# Computed ionisation energy, minimum direct gap and electron affinity for sheets that contain sulfur

The table below lists the ionisation energy, minimum direct gap and electron affinity of 15 sheets that contain sulfur, calculated with PBE0@PBE in GPAW 26.7.0. The geometries had been optimized with PBE+D3(BJ) prior to the calculations reported here.

```
crystal             form  ionisation energy (eV)  minimum direct gap (eV)  electron affinity (eV)
GeSnS4      single layer                    7.44                      2.6                   4.975
Zr2Se3S     single layer                    6.48                      2.1                   4.520
HfS2            5 layers                    7.12                      3.5                   4.560
SnS2            5 layers                    7.56                      3.2                   4.666
Bi2Te2S         2 layers                    5.53                      1.4                   4.190
HfPtS4          2 layers                    6.92                      2.6                   4.667
ZrHf2Se4S2  single layer                    6.45                      2.2                   4.409
W2Se3S          2 layers                    5.29                      2.6                   2.964
BiSbTe2S    single layer                    5.64                      2.1                   3.864
Sb2S3           2 layers                    6.05                      2.5                   3.628
Zr3Se2S4    single layer                    6.76                      2.5                   4.500
ZrHfSeS3    single layer                    6.85                      2.4                   4.456
SbAsTe2S    single layer                    5.33                      1.9                   3.588
ZrS2            3 layers                    7.24                      3.4                   4.635
PtSnS4      single layer                    7.08                      3.2                   4.334
```

In general, a larger minimum direct gap goes with a higher ionisation energy, although the trend is not strict. W2Se3S and Zr2Se3S run against this tendency. W2Se3S has the larger minimum direct gap of the two (2.6 eV and 2.1 eV), while its ionisation energy is lower (5.29 eV and 6.48 eV). Among these crystals, HfS2 has the largest minimum direct gap, at 3.5 eV, and Bi2Te2S the smallest, at 1.4 eV. Averaged over the 3 crystals that contain tellurium, the minimum direct gap is 1.8 eV. For the remaining crystals the mean is 2.7 eV.